## Calculated electron affinity, ionisation energy and minimum direct gap of films that contain phosphorus

We have now completed RPBE calculations in GPAW for 14 films that contain phosphorus, and the table below gives the resulting electron affinity, ionisation energy and minimum direct gap for each of them. The structures used here were relaxed beforehand with PBEsol.

```json
[
  {"crystal": "AlGa2AsP2(11-20)", "crystal structure": "P3m1", "film": "3.9 Å", "electron affinity (eV)": 3.4, "ionisation energy (eV)": 5.407, "minimum direct gap (eV)": 2.17},
  {"crystal": "Al2Ga4BiSbP4(11-20)", "crystal structure": "–", "film": "8 Å, Bi at the surface", "electron affinity (eV)": 3.8, "ionisation energy (eV)": 4.733, "minimum direct gap (eV)": 1.26},
  {"crystal": "GaAlP2(11-20)", "crystal structure": "R3m", "film": "7.7 Å", "electron affinity (eV)": 4.2, "ionisation energy (eV)": 5.541, "minimum direct gap (eV)": 1.75},
  {"crystal": "GaIn2P3(100)", "crystal structure": "I-4m2", "film": "8.1 Å", "electron affinity (eV)": 3.9, "ionisation energy (eV)": 5.136, "minimum direct gap (eV)": 1.42},
  {"crystal": "Ga4Sb2AsP(010)", "crystal structure": "Cm", "film": "6.2 Å", "electron affinity (eV)": 4.5, "ionisation energy (eV)": 4.670, "minimum direct gap (eV)": 0.43},
  {"crystal": "In2SbP(11-20)", "crystal structure": "R3m", "film": "8.8 Å", "electron affinity (eV)": 3.6, "ionisation energy (eV)": 4.635, "minimum direct gap (eV)": 1.08},
  {"crystal": "AlInAsP(010)", "crystal structure": "Cc", "film": "8.2 Å", "electron affinity (eV)": 3.7, "ionisation energy (eV)": 5.155, "minimum direct gap (eV)": 1.70},
  {"crystal": "GaIn2As2P(010)", "crystal structure": "Cm", "film": "4.2 Å", "electron affinity (eV)": 3.4, "ionisation energy (eV)": 5.125, "minimum direct gap (eV)": 1.77},
  {"crystal": "GaBP2(11-20)", "crystal structure": "P3m1", "film": "7.0 Å", "electron affinity (eV)": 4.0, "ionisation energy (eV)": 4.990, "minimum direct gap (eV)": 1.28},
  {"crystal": "GaP(110)", "crystal structure": "zinc blende", "film": "15.4 Å", "electron affinity (eV)": 4.0, "ionisation energy (eV)": 5.197, "minimum direct gap (eV)": 1.89},
  {"crystal": "AlGa3As2P2(010)", "crystal structure": "Cm", "film": "9.8 Å", "electron affinity (eV)": 4.1, "ionisation energy (eV)": 5.059, "minimum direct gap (eV)": 1.38},
  {"crystal": "BP(10-10)", "crystal structure": "–", "film": "8 Å, B at the surface", "electron affinity (eV)": 4.3, "ionisation energy (eV)": 5.034, "minimum direct gap (eV)": 1.77},
  {"crystal": "AlGa2Sb2P(11-20)", "crystal structure": "P3m1", "film": "6.3 Å", "electron affinity (eV)": 4.7, "ionisation energy (eV)": 4.879, "minimum direct gap (eV)": 0.30},
  {"crystal": "AlGa2SbP2(11-20)", "crystal structure": "–", "film": "8 Å, Sb at the surface", "electron affinity (eV)": 4.0, "ionisation energy (eV)": 4.954, "minimum direct gap (eV)": 1.28}
]
```

Among these crystals, AlGa2AsP2(11-20) has the largest minimum direct gap, at 2.17 eV, while AlGa2Sb2P(11-20) has the smallest, at 0.30 eV. There is a general tendency for the ionisation energy to be higher where the minimum direct gap is larger, even if not every crystal follows it.

The comparison between BP(10-10) and GaIn2P3(100) runs the other way. Although the minimum direct gap of BP(10-10) is larger, at 1.77 eV against 1.42 eV, its ionisation energy is lower, at 5.034 eV against 5.136 eV. The mean minimum direct gap of the 5 crystals that contain antimony is 0.87 eV. The crystals that remain have a mean minimum direct gap of 1.68 eV.